### Crystals that contain oxygen compared by effective hole mass and minimum direct gap

For 6 crystals that contain oxygen, the effective hole mass and minimum direct gap were calculated with PBE in Quantum ESPRESSO 7.5, and the results are collected below. Before these calculations, the structures were relaxed with PBEsol, which is not the method used for the values themselves.

```
crystal	structure	hole mass (mₑ)	minimum direct gap (eV)
BaHfIn2O6	P4/mmm	0.694	1.8
ZrHfGeSnO8	Pm	1.788	2.1
Sc2Sn2O7	Fd-3m	1.047	2.9
LaScAl2O6	I-42m	1.047	3.2
PbSeO4	C2/c	0.642	3.5
HfO2	P4_2/mnm	2.053	4.1
```

Of the crystals in the table, HfO2 has the largest minimum direct gap, at 4.1 eV, while BaHfIn2O6 has the smallest, at 1.8 eV. The minimum direct gap does not follow the effective hole mass in any clear way here.